# Overview of band gaps in crystals that contain oxygen

This page collects the band gaps of 14 crystals that contain oxygen, as calculated with HSE06 in VASP. The geometries used here come from an earlier relaxation with PBEsol. Unlike the other columns, the mean atomic mass comes straight from the formula rather than from the calculations.

```
crystal,structure,mean atomic mass (u),band gap (eV)
CO2,P6_322,15,7.73
KLi2AsO4,I-42m,24,6.14
YAl3O6,R3,27,6.84
NaNbO3,P4mm,33,3.09
ScGa2InO6,R3,40,4.52
WMoO6,P2_1/m,47,1.12
LaTaGe2O8,I-4m2,49,4.65
PbTiO3,P6_3/mmc,61,3.18
Hf3GeO8,P2/m,61,4.21
CoNiBi2O6,P4mm,63,0.00
FeRuBi2O6,P4/mmm,67,0.00
LaLuO3,I4/mcm,72,4.42
PbO,P4_2/mmc,112,0.00
CsAuO,Cmcm,115,2.47
```

Broadly speaking, crystals whose mean atomic mass is higher mostly have a smaller band gap. This does not hold for LaLuO3 and WMoO6. The mean atomic mass of LaLuO3 is higher (72 u against 47 u), but its band gap of 4.42 eV is larger than the 1.12 eV of WMoO6.